The minimum direct gaps of 14 crystals that contain oxygen were computed with VASP 6.6.1, using HSE06, and are shown in the following table. The calculations used structures that had first been relaxed with PBEsol. The mean atomic mass column needs no calculation, since it follows from the formula alone.

```
crystal,mean atomic mass (u),minimum direct gap (eV)
BiClO (P4/nmm),86.81,4.11
Nb2O5 (Pmmn),37.97,4.40
NaLiV2O6 (C2/c),22.78,4.72
ScTa2AlO8 (P2),46.82,5.46
SrZrO3 (P4mm),45.37,5.37
NaNbO3 (P4mm),32.78,4.04
BaSr2Hf3O9 (P-3m1),66.14,5.48
HfPbO3 (cubic perovskite),86.74,3.52
TiO2 (P4_2/mnm),26.62,3.32
KHf2BiO6 (Amm2),70.11,5.34
NbBiO4 (Pnna),60.98,4.46
RbAgO (P4/nmm),69.78,1.90
SrHfO3 (cubic perovskite),62.82,5.68
AlInCO (P6_3mc),42.45,1.32
```

In this table, the mean atomic mass and the minimum direct gap show no clear relation.